Shear modulus and formation energy for crystals of space group Immm: calculated values

We computed shear modulus and formation energy with PBE in the unnamed code for 13 crystals of space group Immm, and the table gives the results.

| crystal | shear modulus (GPa) | formation energy (eV/atom) |
|---|---|---|
| Si3SnO8 | 142 | −2.223 |
| Ta3Mo2C5 | 194 | −0.353 |
| Zr2HfO6 | 106 | −3.357 |
| TaNbCoRu5 | 124 | −0.153 |
| Sc2AlN3 | 148 | −1.561 |
| Ge3Se2S | 44 | −0.207 |
| CdPb2TeSe2 | 19 | −0.456 |
| ZrTi2N3 | 161 | −1.668 |
| HfTa2C3 | 214 | −0.793 |
| Ta3W2C5 | 201 | −0.310 |
| Mg3Cd2O5 | 71 | −1.953 |
| Sn3Se2S | 29 | −0.422 |
| Zr2NbO6 | 97 | −2.972 |

There is no obvious pattern linking the formation energy to the shear modulus in these results.